In the table that follows, each of 9 crystals of space group C2/m is listed with its volume per atom and density of states near the Fermi level, as calculated in SIESTA with WC.

```
crystal    volume per atom (Å³)  DOS within 0.2 eV of the Fermi level (states/eV per atom)
Cu5Pt                      12.1                                                       0.31
Ti2Ta3C5                   10.7                                                       0.30
BiAs6                      22.1                                                       0.47
TiVN2                       9.0                                                       0.39
Hf2Ti3N5                   10.3                                                       0.40
W2Mo5                      15.6                                                       0.57
BiSb6                      30.0                                                       0.52
MgCuS2                     17.0                                                       0.42
Ni3Sn2Bi2                  19.2                                                       0.48
```

If we order the crystals by volume per atom, the density of states near the Fermi level mostly increases along the list, so a larger volume per atom tends to come with a higher density of states near the Fermi level. BiAs6 and W2Mo5 go against this tendency. BiAs6 has the larger volume per atom (22.1 Å³ against 15.6 Å³), yet its density of states near the Fermi level is lower: 0.47 states/eV per atom against 0.57 states/eV per atom.